Below are 13 crystals that contain silicon with their volume per atom, formation energy and band gap, each calculated with PBE+D4 using CP2K 2026.2.

| crystal | volume per atom (Å³) | formation energy (eV/atom) | band gap (eV) |
|---|---|---|---|
| SiO2 (rutile) | 7.91 | -2.6798 | 5.2 |
| Al2SiO5 (Pnma) | 10.48 | -2.9511 | 5.1 |
| Ga2SiO5 (Pnma) | 11.49 | -2.1889 | 3.2 |
| Li2CdSiSe4 (I-4) | 23.91 | -0.7902 | 2.4 |
| In2SiO5 (Pnma) | 13.72 | -1.9860 | 2.0 |
| MgSiN2 (R3m) | 10.96 | -0.9162 | 1.6 |
| ZnSiN2 (R3m) | 10.56 | -0.6338 | 0.9 |
| SiC (R-3m) | 10.85 | 0.0225 | 0.7 |
| SiC (Cm) | 10.85 | 0.5758 | 0.0 |
| SiC (WC type) | 8.82 | 1.0148 | 0.0 |
| SiC (rock salt) | 8.07 | 0.4036 | 0.0 |
| SrZnAlSi2 (P3m1) | 21.89 | -0.1583 | 0.0 |
| CdSiN2 (R3m) | 12.27 | -0.2127 | 0.0 |

Knowing the volume per atom of a crystal here says little about its formation energy. In the series Al2SiO5 10.48 Å³, Ga2SiO5 11.49 Å³, In2SiO5 13.72 Å³, one element moves down its group of the periodic table, and the volume per atom rises at each step. Compare Al2SiO5 and ZnSiN2. Their volumes per atom almost agree, 10.48 Å³ against 10.56 Å³, but their formation energies differ clearly, -2.9511 eV/atom against -0.6338 eV/atom. The table places Li2CdSiSe4 at the top in volume per atom with 23.91 Å³ and SiO2 at the bottom with 7.91 Å³.

As a rule, PBE+D4 yields band gaps that are smaller than measured.